Here we look at 7 crystals of space group Pm-3m that contain chlorine. For each one, PET-MAD-S 1.6+D3(BJ) calculations in UPET gave the lattice parameter a and density shown in the table.

| crystal | a (Å) | density (g/cm³) |
|---|---|---|
| NaLi3Cl4 | 5.221 | 2.2 |
| Ca3NCl3 | 5.346 | 2.6 |
| Na3LiCl4 | 5.455 | 2.2 |
| Ca3PCl3 | 5.651 | 2.4 |
| Li4I3Cl | 5.754 | 3.9 |
| Ag4I3Cl | 5.978 | 6.6 |
| Ba3CaCl8 | 7.143 | 3.4 |

In most cases a crystal with a higher density than another also has a larger lattice parameter a. Not every pair follows this. For Ca3NCl3 and Na3LiCl4 the density is 2.6 g/cm³ and 2.2 g/cm³, and the lattice parameter a is 5.346 Å and 5.455 Å, so Ca3NCl3 has the higher density but the smaller lattice parameter a.